What follows is a table of 12 crystals that contain molybdenum. The elastic constant C12, mean nearest-neighbour distance, shear modulus and Debye temperature in it were calculated at the MACE-MPA-0 level with MACE.

```
crystal      structure  C12 (GPa)  mean nearest-neighbour distance (Å)  shear modulus (GPa)  elastic Debye temperature (K)
TaMo3N4          P-3m1      293.7                                2.172                188.1                          643.9
NiMo3       Cu3Au type      230.5                                2.733                 59.5                          337.9
TiCo3Ir3Mo       P-4m2      194.5                                2.631                142.1                          445.9
HfWMoC2            R3m      179.4                                2.151                100.3                          402.8
Ti2Nb2MoC5        R-3m      166.6                                2.195                178.0                          768.7
Cu5Mo             R-3c      155.7                                2.571                 46.0                          325.1
TiTaMo2           P4mm      137.9                                2.751                 65.6                          327.9
Al4NiRhMo2        R-3m      137.6                                2.581                 52.8                          385.6
MnMoAsP           P3m1       93.1                                2.366                100.4                          498.5
VMoAs2           P-3m1       87.7                                2.504                111.8                          496.7
Ag4Mo             I4/m       75.6                                2.892                 36.1                          244.6
LaMoGe3       P6_3/mmc       69.7                                2.701                 51.3                          320.2
```

Of all the entries, HfWMoC2 has the smallest mean nearest-neighbour distance (2.151 Å), while Ag4Mo has the largest (2.892 Å). As a rough rule, crystals with a larger mean nearest-neighbour distance here tend to have a lower Debye temperature, though not in every case. For MnMoAsP and HfWMoC2, the mean nearest-neighbour distance is 2.366 Å and 2.151 Å, and the Debye temperature is 498.5 K and 402.8 K. Here the crystal with the larger mean nearest-neighbour distance has the higher Debye temperature, against the tendency. Although TaMo3N4 and HfWMoC2 nearly match in mean nearest-neighbour distance (2.172 Å, 2.151 Å), their Debye temperature values of 643.9 K and 402.8 K are clearly apart.